For 11 point defects in crystals that contain nitrogen, the distance to the site's neighbours, maximum atomic spin moment and maximum gap near the Fermi level given below were calculated with PBEsol, using VASP 6.6.1.

| crystal | crystal structure | defect | mean distance to neighbours (Å) | max. spin moment of an atom (μB) | max. gap near the Fermi level (eV) |
|---|---|---|---|---|---|
| BN | – | O-doped, sheet, cell of 32 atoms | 1.491 | 0.07 | 4.4 |
| Si2GeN4 | Cc | B-doped, cell of 28 atoms | 1.592 | 0.09 | 3.3 |
| Si4GeSnN8 | P1 | B-doped, cell of 28 atoms | 1.658 | 0.10 | 2.6 |
| Si2N2O | Cmc2_1 | F-doped, cell of 30 atoms | 1.877 | 0.14 | 3.8 |
| ScAl4InN6 | Cm | Pb-doped, cell of 36 atoms | 2.253 | 0.14 | 1.9 |
| ScIn3N4 | Pm | 6.25% C | 2.169 | 0.18 | 0.5 |
| ScAl5N6 | Cm | Si-doped, cell of 36 atoms | 2.329 | 0.20 | 1.8 |
| AlN | zinc blende | Si-doped, cell of 32 atoms | 2.265 | 0.20 | 1.4 |
| YInN2 | R-3m | C-doped, cell of 28 atoms | 2.399 | 0.24 | 1.3 |
| Al3InN4 | Pm | 6.25% C | 2.022 | 0.27 | 1.3 |
| AlBN2 | P3m1 | Fe-doped, −1.6% biaxial strain in the (0001) plane, cell of 36 atoms | 1.868 | 3.44 | 1.6 |

The maximum gap near the Fermi level ranges from 0.5 eV for ScIn3N4 with 6.25% C to 4.4 eV for O-doped BN. The maximum atomic spin moment tends to fall as the maximum gap near the Fermi level rises across the table. Fe-doped AlBN2 departs from this tendency: its maximum gap near the Fermi level is larger than that of ScIn3N4 with 6.25% C (1.6 eV against 0.5 eV), yet its maximum atomic spin moment is larger (3.44 μB against 0.18 μB).